# Computed elastic constant C33 and formation energy across crystals that contain germanium

This table holds calculated elastic constant C33 and formation energy for 10 crystals that contain germanium. The method was PBE, and the program was Quantum ESPRESSO 7.5. Mean atomic mass is a property of the formula, not an output of the calculations.

| crystal | structure | C33 (GPa) | formation energy (eV/atom) | mean atomic mass (u) |
|---|---|---|---|---|
| SiGeSn2 | R3m | 104.9 | 0.0960 | 84.5 |
| SiGe | R-3m | 164.6 | 0.0190 | 50.4 |
| SiGe | wurtzite | 179.0 | 0.0404 | 50.4 |
| SiGe | P3m1 | 171.5 | 0.0233 | 50.4 |
| SiGe | P-6m2 | 177.1 | 0.0312 | 50.4 |
| CuGePF | P4/mmm | 290.9 | -0.5362 | 46.5 |
| SrMoGeO6 | P312 | 106.6 | -2.1258 | 39.1 |
| MgGeN2 | R-3m | 414.5 | -0.3250 | 31.2 |
| MgGeN2 | P3m1 | 262.0 | -0.3685 | 31.2 |
| MgGeN2 | R3m | 286.1 | -0.3591 | 31.2 |

A higher mean atomic mass usually goes with a lower elastic constant C33 in this table. Not all pairs follow the trend. SiGe (wurtzite) has a higher mean atomic mass than SrMoGeO6 (50.4 u vs. 39.1 u). Its elastic constant C33 is higher, though: 179.0 GPa vs. 106.6 GPa.